### Films that contain calcium, with calculated minimum direct gap and ionisation energy

The table listed the minimum direct gap and ionisation energy of 8 films that contain calcium, calculated with PBEsol in Quantum ESPRESSO.

| crystal | crystal structure | film | minimum direct gap (eV) | ionisation energy (eV) |
|---|---|---|---|---|
| Ca2HN(11-20) | P-3m1 | 10.4 Å | 1.1 | 2.5 |
| SrCaPBr(110) | P4/mmm | 12.3 Å | 0.4 | 3.3 |
| CaAlAs(11-20) | P3m1 | 5.9 Å | 0.3 | 3.9 |
| CaBrCl(111) | – | 8 Å, Br at the surface | 4.9 | 7.4 |
| CaCl2(110) | fluorite | 11.7 Å | 4.5 | 6.2 |
| CaAlInO4(11-20) | R3m | 6.8 Å | 2.1 | 5.2 |
| CaMoO4(001) | I4_1/a | 11.3 Å | 3.3 | 7.4 |
| CaMgS2(11-20) | R-3m | 7.7 Å | 2.3 | 4.8 |

A larger minimum direct gap mostly went together with a higher ionisation energy. An exception was Ca2HN(11-20): its minimum direct gap of 1.1 eV was larger than the 0.3 eV of CaAlAs(11-20), yet its ionisation energy, 2.5 eV, was lower than that of CaAlAs(11-20), 3.9 eV.